Using PBEsol in GPAW, we computed the volume per atom and formation energy of 10 crystals that contain nitrogen. The table summarizes what came out. Unlike the other columns, the mean atomic mass needs no calculation, since the formula alone determines it.

| crystal | structure | mean atomic mass (u) | volume per atom (Å³) | formation energy (eV/atom) |
|---|---|---|---|---|
| Na4P3C4N | Fmm2 | 20.6 | 20.434 | 0.527 |
| NaSbN2 | R-3m | 43.2 | 12.473 | 0.019 |
| CaMgAgN | F-43m | 46.6 | 16.818 | 0.219 |
| Y3AlIn2N6 | P3m1 | 50.6 | 15.712 | -0.953 |
| NbN | zinc blende | 53.5 | 13.068 | -0.864 |
| RuMoCN | P3m1 | 55.8 | 9.838 | -0.021 |
| Zr7HfN8 | C2/m | 58.1 | 11.694 | -1.958 |
| TaNb3N4 | C2 | 64.5 | 10.616 | -1.358 |
| HfMo3N4 | P4/mmm | 65.3 | 10.299 | -0.648 |
| TaW3C2N2 | Cm | 98.1 | 10.306 | -0.587 |

The table shows an inverse tendency between volume per atom and mean atomic mass. A larger volume per atom mostly comes with a lower mean atomic mass. When Y3AlIn2N6 and NaSbN2 are compared, the tendency is reversed: Y3AlIn2N6 has the larger volume per atom, 15.712 Å³ against 12.473 Å³, yet its mean atomic mass is higher, 50.6 u against 43.2 u. Although the volume per atom of HfMo3N4 (10.299 Å³) almost matches that of TaW3C2N2 (10.306 Å³), the mean atomic mass does not: 65.3 u against 98.1 u. The volume per atom spans a range from 9.838 Å³ for RuMoCN up to 20.434 Å³ for Na4P3C4N.